All entries are calculated values: the density and lattice parameter a of 6 crystals of space group P3m1 that contain sulfur, computed with r2SCAN+D3(BJ) using GPAW.

| crystal | density (g/cm³) | a (Å) |
|---|---|---|
| ZrWSeS3 | 6.04 | 3.39 |
| TaW2MoS8 | 6.83 | 3.21 |
| TaMoSeS3 | 6.50 | 3.28 |
| LiInS2 | 3.45 | 3.98 |
| TiMoTe2S2 | 5.80 | 3.43 |
| TiW3SeS7 | 6.77 | 3.22 |

In this table, reading the crystals in order of lattice parameter a from one end gives their order of density from the other end, in every position.